**Work function and mean nearest-neighbour distance across films with (0001) faces**

Here are calculated work function and mean nearest-neighbour distance for 11 films with (0001) faces. The calculations were done with PBEsol in VASP.

| crystal | crystal structure | film | work function (eV) | mean nearest-neighbour distance (Å) |
|---|---|---|---|---|
| ZnAg3(0001) | P6_3/mmc | 6.9 Å | 4.6 | 2.80 |
| Mg3Ag(0001) | – | 12 Å, Ag at the surface | 4.0 | 2.94 |
| LaAu3(0001) | P6_3/mmc | 4.7 Å | 4.1 | 2.98 |
| LiMgCd6(0001) | – | 10 Å, Li at the surface | 4.1 | 3.06 |
| CuAu2(0001) | P-3m1 | 13.2 Å | 5.0 | 2.65 |
| GeSb3(0001) | – | 15 Å, Ge at the surface | 4.6 | 2.85 |
| In2Ag9Sn(0001) | – | 7 Å, In at the surface | 4.5 | 2.92 |
| In(0001) | – | 8 Å, In at the surface | 4.0 | 3.27 |
| Ti(0001) | hcp | 13.7 Å | 4.5 | 2.75 |
| Rh(0001) | hcp | 13.2 Å | 5.4 | 2.64 |
| Ni3S2(0001) | R32 | 9.3 Å | 5.3 | 2.19 |

Of all entries, In(0001) has the largest mean nearest-neighbour distance, at 3.27 Å, and Ni3S2(0001) has the smallest, at 2.19 Å. On the whole, work function falls as mean nearest-neighbour distance rises in this table, with some exceptions. LiMgCd6(0001) does not fit the trend. Compared with Mg3Ag(0001), its mean nearest-neighbour distance is larger (3.06 Å against 2.94 Å), while its work function is larger (4.1 eV against 4.0 eV).